# Crystals that contain oxygen: band gaps

This table gives calculated values of band gaps for 8 crystals that contain oxygen. The calculations were done with WC in FLEUR MaX-R8.1. These calculations start from crystal structures that had been relaxed with another method, namely PBE. Unlike the other columns, the mean atomic mass is simply worked out from the formula of each crystal.

| crystal | structure | mean atomic mass (u) | band gap (eV) |
|---|---|---|---|
| Ba2CuTeO2 | P4/mmm | 82.97 | 0.00 |
| BaMoO3 | cubic perovskite | 56.26 | 0.00 |
| ZnO | P4_2/mnm | 40.69 | 0.66 |
| SrSnO3 | I4/mcm | 50.87 | 1.46 |
| TaAg2SbO6 | R-3 | 61.44 | 1.49 |
| BaSrTi2O6 | Pmm2 | 41.67 | 1.82 |
| Ca2TiSnO6 | I4/m | 34.27 | 2.95 |
| Si3GeO8 | P2/m | 23.74 | 3.47 |

The mean band gap is 0.61 eV for the 3 crystals that contain barium, and 2.01 eV for those that do not. There is a tendency here: the larger the band gap, the lower the mean atomic mass. It does not hold for every pair. Not every pair follows this. The mean atomic mass of TaAg2SbO6 (61.44 u) is higher than that of ZnO (40.69 u), even though TaAg2SbO6 has a larger band gap, 1.49 eV against 0.66 eV.